Calculations with PET-OMat-S, performed in UPET, provide the elastic constant C12 and volume per atom of the 8 crystals of space group P4/mmm gathered in the following table.

```
crystal   C12 (GPa)  volume per atom (Å³)
La2ZnAg       38.55                  27.3
LaVZn2        52.02                  19.9
TiTaSi2      165.35                  16.8
Al5Co4Pt      91.40                  12.2
TiNb4Ru5     168.40                  15.8
Mg4As2S       23.33                  22.2
LaGa5Ir       23.78                  19.9
TiFe3        103.97                  12.2
```

In most cases, a crystal with a higher elastic constant C12 than another has a smaller volume per atom. Not every pair follows this pattern. Although TiTaSi2 has a higher elastic constant C12 than Al5Co4Pt, 165.35 GPa versus 91.40 GPa, its volume per atom of 16.8 Å³ is larger than that of Al5Co4Pt, which is 12.2 Å³.